We calculate the volume per atom and net spin moment per atom of 20 crystals of space group Pmmm that contain platinum with PBEsol in Quantum ESPRESSO, and the table below gives the results.

| crystal | volume per atom (Å³) | net moment per atom (μB) |
|---|---|---|
| MnFeNiPt | 12.195 | 0.000 |
| MnFeCoPt | 12.002 | 0.001 |
| Ti2CoCu2Pt2Ru | 13.102 | 0.014 |
| NiPtRhRu | 13.158 | 0.187 |
| AlCoNiPt | 12.214 | 0.447 |
| CoCu2Pt | 12.179 | 0.529 |
| CoNiCuPt | 11.940 | 0.723 |
| CoNiPt2 | 12.870 | 0.838 |
| FeNi2Pt | 11.931 | 1.107 |
| Mn2Ni3Pt3 | 12.693 | 1.141 |
| MnNiPdPt | 13.234 | 1.153 |
| MnCoNiPt | 11.872 | 1.154 |
| Co2NiPt | 11.737 | 1.178 |
| Mn3Ni7PdPt | 11.662 | 1.196 |
| Fe2Ni3Pt3 | 12.574 | 1.199 |
| FeCoNiPt | 11.923 | 1.399 |
| MnFe2Ni2Pt3 | 12.864 | 1.471 |
| Fe2NiPt | 12.150 | 1.617 |
| MnFe3Pd2Pt2 | 13.522 | 1.686 |
| Fe2CoPt | 12.158 | 1.843 |

The volume per atom ranges from 11.662 Å³ for Mn3Ni7PdPt to 13.522 Å³ for MnFe3Pd2Pt2. In this table, net spin moment per atom and volume per atom show no clear relation.